## Calculated elastic constant C11, minimum direct gap and estimated Vickers hardness for crystals of two elements

Using VASP with PBE, we computed the elastic constant C11, minimum direct gap and estimated Vickers hardness of 6 crystals of two elements. The table gives the values.

\begin{tabular}{lrrr}
\hline
crystal & C11 (GPa) & minimum direct gap (eV) & estimated Vickers hardness (GPa) \\
\hline
SiC (wurtzite) & 493.8 & 3.942 & 27.9 \\
Si7C (I-42m) & 183.2 & 0.380 & 11.4 \\
Si9Ge (I-4) & 158.2 & 1.257 & 9.3 \\
Si3Sn (P-4m2) & 140.0 & 0.497 & 7.1 \\
AlP (R-3m) & 136.9 & 0.771 & 6.6 \\
Si2Sn (I-4m2) & 128.2 & 0.340 & 6.5 \\
\hline
\end{tabular}

At the top of the range for elastic constant C11 was SiC with 493.8 GPa. At the bottom was Si2Sn with 128.2 GPa. The order of the crystals by estimated Vickers hardness matched their order by elastic constant C11 throughout.